Calculated defect formation energy and density of states near the Fermi level for hafnium vacancies

This table holds defect formation energy and density of states near the Fermi level for 6 hafnium vacancies, each obtained from PBEsol calculations run in VASP 6.6.1.

```
crystal   crystal structure                                                               defect  defect formation energy (eV)  DOS within 0.4 eV of the Fermi level (states/eV per atom)
ZrHf                   R-3m                                         Hf vacancy, cell of 31 atoms                         2.209                                                       1.40
HfRu                   Cmmm  Hf vacancy, −2% biaxial strain in the (110) plane, cell of 31 atoms                         2.492                                                       0.30
ZrHfN2               P4/mmm                                         Hf vacancy, cell of 31 atoms                         2.960                                                       0.29
HfTiSi4              P2_1/m                                         Hf vacancy, cell of 23 atoms                         3.378                                                       0.30
ZrHfC2               P4/mmm                                         Hf vacancy, cell of 31 atoms                         9.548                                                       0.26
Hf3Al4C6               R-3m                           Hf vacancy (site 2 of 2), cell of 51 atoms                         9.909                                                       0.26
```

The defect formation energy and the density of states near the Fermi level tend to move in opposite directions across the table. Compare the Hf vacancy in HfTiSi4 with the Hf vacancy in ZrHfN2: defect formation energy 3.378 eV and 2.960 eV, density of states near the Fermi level 0.30 states/eV per atom and 0.29 states/eV per atom. Here the higher defect formation energy comes with the higher density of states near the Fermi level. Of all entries, the Hf vacancy in Hf3Al4C6 reaches the highest defect formation energy (9.909 eV), while the Hf vacancy in ZrHf has the lowest (2.209 eV).

The defects carry no charge. Each energy assumes atoms are exchanged with the pure elements.